### Values of lattice parameter a and band gap for crystals of space group R3c

This table contains calculated lattice parameter a and band gap for 6 crystals of space group R3c. Method: PBE. Code: CP2K. The mean atomic mass is fixed by the formula and does not depend on the calculations.

```
crystal	mean atomic mass (u)	a (Å)	band gap (eV)
GaBiO3	65.3	5.63	2.808
TiIrO3	57.6	5.00	0.000
RuBiO3	71.6	5.83	0.000
YAlSe3	70.6	6.93	1.500
LiNbSe3	67.4	6.68	0.377
LiOsO3	49.0	5.09	0.000
```

The table shows a broad positive relation between mean atomic mass and lattice parameter a: a higher mean atomic mass usually accompanies a larger lattice parameter a. Counter to this, TiIrO3 combines a higher mean atomic mass than LiOsO3 (57.6 u against 49.0 u) with a smaller lattice parameter a (5.00 Å against 5.09 Å). Of the crystals listed, YAlSe3 has the largest lattice parameter a (6.93 Å) and TiIrO3 the smallest (5.00 Å).